Here are the calculated basal-plane product of resistivity and mean free path, c-axis Drude plasma energy and transverse speed of sound for 9 crystals that contain copper, obtained with PBEsol in VASP 6.6.1.

| crystal | structure | basal-plane product of resistivity and mean free path (×10⁻¹⁶ Ω m²) | c-axis Drude plasma energy (eV) | transverse speed of sound (km/s) |
|---|---|---|---|---|
| TlCu2Se2 | I4/mmm | 16.26 | 2.33 | 1.572 |
| Zn2Cu3Pd | P-3m1 | 7.19 | 6.85 | 1.869 |
| Cu2PtRh | I4/mmm | 5.40 | 4.87 | 2.193 |
| CuAgRhIr | P3m1 | 6.78 | 5.30 | 2.434 |
| CuIr | P-3m1 | 6.24 | 6.17 | 2.581 |
| Co2CuAg | P-6m2 | 5.95 | 5.61 | 2.591 |
| Al2CuRu3 | P-3m1 | 7.02 | 4.20 | 3.444 |
| Al4CuW | I4/mmm | 28.52 | 4.79 | 3.610 |
| TiAl2Cu | P4/mmm | 15.80 | 5.10 | 4.102 |

The transverse speed of sound ranges from 1.572 km/s for TlCu2Se2 to 4.102 km/s for TiAl2Cu. The basal-plane product of resistivity and mean free path does not follow the transverse speed of sound in any clear way in this set. Split the table by whether the crystals contain aluminium: the 3 that do average 3.719 km/s in transverse speed of sound, the others 2.207 km/s.